We calculated the band gaps of 12 crystals of space group P3m1 that contain oxygen with LDA as implemented in Quantum ESPRESSO, and the table that follows reports the values obtained. The mean atomic mass is included for comparison. It follows from the formula and is not an outcome of the calculations.

```
crystal    band gap (eV)  mean atomic mass (u)
Si3SnO8              3.2                    28
Ti3SnO8              3.6                    33
MgZn3O4              1.2                    36
CaZrO3               3.6                    36
Zn2CuO3              0.0                    40
GaCuO2               0.0                    41
MgZn2CdO4            0.6                    41
ZrHfTiO6             1.9                    46
CdNiO2               0.0                    51
ZnCdO2               0.0                    52
LaInO3               1.6                    60
Hf3SnO8              3.9                    65
```

The values of mean atomic mass give no useful indication of the band gap within this set of crystals. Splitting the table into the 3 crystals that contain tin and the rest, we obtain mean band gap values of 3.6 eV and 1.0 eV, respectively.

It is known that LDA usually gives band gaps smaller than those found in measurements.